This table contains calculated defect formation energy, outward shift of the neighbours and maximum shift of a host atom for 7 point defects in crystals that contain hydrogen. Method: PBE. Program: unnamed code.

```
crystal    crystal structure                                     defect  defect formation energy (eV)  mean outward shift of neighbours (Å)  max. shift of a host atom (Å)
CuAsH2O4              Pna2_1  H vacancy (site 1 of 2), cell of 31 atoms                          0.78                                 0.321                            0.4
Ba2CoH6O6             P2_1/c  H vacancy (site 3 of 3), cell of 29 atoms                          0.76                                 0.177                            0.5
Cu2H                    R-3m               Cu vacancy, cell of 35 atoms                          0.55                                 0.040                            0.2
LuHS                  P4/nmm                S vacancy, cell of 23 atoms                          3.65                                −0.006                            0.1
InHO2                 Pmn2_1                H vacancy, cell of 31 atoms                          2.79                                −0.009                            0.1
KNaH2S2                   Pm  H vacancy (site 2 of 2), cell of 35 atoms                          1.55                                −0.051                            0.7
Al5HO8                P6_3mc  O vacancy (site 4 of 4), cell of 27 atoms                          6.65                                −0.060                            0.2
```

The O vacancy in Al5HO8 has the smallest outward shift of the neighbours in the table, at −0.060 Å. The largest outward shift of the neighbours, 0.321 Å, is found for the H vacancy in CuAsH2O4. Where the outward shift of the neighbours is larger, the defect formation energy is mostly lower. The tendency does not hold in every case. Compare the H vacancy in CuAsH2O4 and the Cu vacancy in Cu2H: the former has the larger outward shift of the neighbours (0.321 Å against 0.040 Å), but its defect formation energy is higher (0.78 eV against 0.55 eV). The energies listed are for neutral defects, with the pure elements as the reservoir for exchanged atoms.